Computed band gap, lattice parameter a and density of crystals of space group R-3m that contain oxygen

For 8 crystals of space group R-3m that contain oxygen I calculated the band gap, lattice parameter a and density with r2SCAN+SOC, running the calculations in the unnamed plane-wave code. The results are in the table that follows. The column for mean atomic mass needs no calculation. It follows from the formula of each crystal.

```
crystal  band gap (eV)  mean atomic mass (u)  a (Å)  density (g/cm³)
CoPtO2             0.0                    72   2.82             11.6
NiPdO2             0.0                    49   2.86              7.7
InCuO2             0.7                    53   3.31              6.4
RbBiO2             0.8                    82   3.63              7.3
KBiO2              0.9                    70   3.60              6.7
LiBiO2             1.2                    62   3.44              7.7
GaCuO2             1.3                    41   2.97              6.3
CuScO2             2.5                    35   3.22              4.6
```

As a tendency, the band gap falls as the density rises in this table. The tendency does not hold for LiBiO2 and InCuO2. The density of LiBiO2 is 7.7 g/cm³ and that of InCuO2 is 6.4 g/cm³, but the band gap of LiBiO2, 1.2 eV, is larger than the 0.7 eV of InCuO2. The mean band gap is 1.5 eV for the 3 crystals that contain copper and 0.6 eV for all other crystals here.